The maximum shift of a host atom, defect formation energy and outward shift of the neighbours of point defects in crystals that contain silver

Using Quantum ESPRESSO 7.5 and PBEsol, we obtained the maximum shift of a host atom, defect formation energy and outward shift of the neighbours of 14 point defects in crystals that contain silver, listed in the table that follows.

| crystal | crystal structure | defect | max. shift of a host atom (Å) | defect formation energy (eV) | mean outward shift of neighbours (Å) |
|---|---|---|---|---|---|
| Ag3PO4 | P-43n | P vacancy, cell of 31 atoms | 0.41 | 11.8 | 0.411 |
| GaAgO2 | R-3m | Ga vacancy, cell of 27 atoms | 0.19 | 7.7 | 0.192 |
| K2Ag2TeSe | P4mm | K vacancy (next to 4 Ag, 4 Se and 1 Te), cell of 23 atoms | 0.18 | 2.0 | −0.064 |
| Cu3Ag | Cu3Au type | Cu vacancy, cell of 31 atoms | 0.12 | 1.0 | −0.015 |
| LaAgSO | P4/nmm | Ag-on-S antisite, cell of 32 atoms | 0.10 | 3.3 | −0.009 |
| ScAg | CsCl type | Sc vacancy, cell of 31 atoms | 0.10 | 2.2 | 0.090 |
| Mg6AgAu | P4/mmm | Mg-on-Au antisite, cell of 32 atoms | 0.10 | 1.7 | 0.087 |
| Ag2F | CdI2 type | Ag vacancy, cell of 26 atoms | 0.07 | 0.7 | 0.035 |
| InAgSe2 | P-4m2 | Ag-on-In antisite, cell of 32 atoms | 0.07 | 1.7 | −0.044 |
| MgCdAg2 | Heusler | Cd-on-Ag antisite, cell of 32 atoms | 0.07 | 0.2 | 0.050 |
| Ag3Au | P-6m2 | Au vacancy, cell of 35 atoms | 0.06 | 0.9 | −0.045 |
| AgW3 | Cu3Au type | Ag vacancy, cell of 31 atoms | 0.05 | 4.3 | −0.049 |
| AgAu2 | P-3m1 | Ag vacancy, cell of 26 atoms | 0.04 | 0.9 | −0.038 |
| InAg3 | P-3m1 | In-on-Ag antisite (next to 12 Ag), cell of 36 atoms | 0.03 | −0.4 | 0.025 |

On the whole, the defect formation energy rises with the maximum shift of a host atom. One departure concerns the Cu vacancy in Cu3Ag and the Ag vacancy in AgW3. With 0.12 Å, the Cu vacancy in Cu3Ag has a larger maximum shift of a host atom than the Ag vacancy in AgW3 with 0.05 Å, but its defect formation energy is lower: 1.0 eV compared with 4.3 eV. Of all the entries, the P vacancy in Ag3PO4 reaches the largest maximum shift of a host atom (0.41 Å), while the In-on-Ag antisite in InAg3 has the smallest maximum shift of a host atom (0.03 Å). Splitting the table, we find a mean maximum shift of a host atom of 0.23 Å for the 3 crystals that contain oxygen and of 0.08 Å for all others. All defects are neutral, and their energies refer to atoms exchanged with the pure elements.